Maximum zone-centre phonon frequency without LO shift, elastic constant C12, elastic constant C33 and minimum direct gap for a set of crystals that contain indium

Listed below are the maximum zone-centre phonon frequency without LO shift, elastic constant C12, elastic constant C33 and minimum direct gap of 7 crystals that contain indium, as calculated in VASP with PBEsol.

| crystal | structure | max. phonon at Γ, no LO shift (cm⁻¹) | C12 (GPa) | C33 (GPa) | minimum direct gap (eV) |
|---|---|---|---|---|---|
| Al2InN3 | I-4m2 | 714.4 | 60.73 | 233.61 | 1.7 |
| AlInS3 | R-3 | 377.0 | 72.92 | 144.02 | 1.7 |
| CaIn2Te4 | I-4 | 178.1 | 16.69 | 12.15 | 1.3 |
| YScIn2N4 | I-4m2 | 522.5 | 104.03 | 314.48 | 1.3 |
| Y2AlInN4 | R3m | 616.6 | 134.06 | 361.45 | 1.3 |
| Al2Ga2InP5 | I-4m2 | 446.4 | 32.99 | 122.74 | 1.2 |
| InB3P4 | I-42m | 724.0 | 79.75 | 227.31 | 0.5 |

- The elastic constant C12 ranges from 16.69 GPa for CaIn2Te4 to 134.06 GPa for Y2AlInN4.
- On the whole, the elastic constant C33 is higher where the elastic constant C12 is higher.
- AlInS3 departs from this tendency: its elastic constant C12 is higher than that of Al2InN3 (72.92 GPa against 60.73 GPa), yet its elastic constant C33 is lower (144.02 GPa against 233.61 GPa).

The present calculations say nothing about whether each crystal can be synthesised, and certain of them exist only on paper.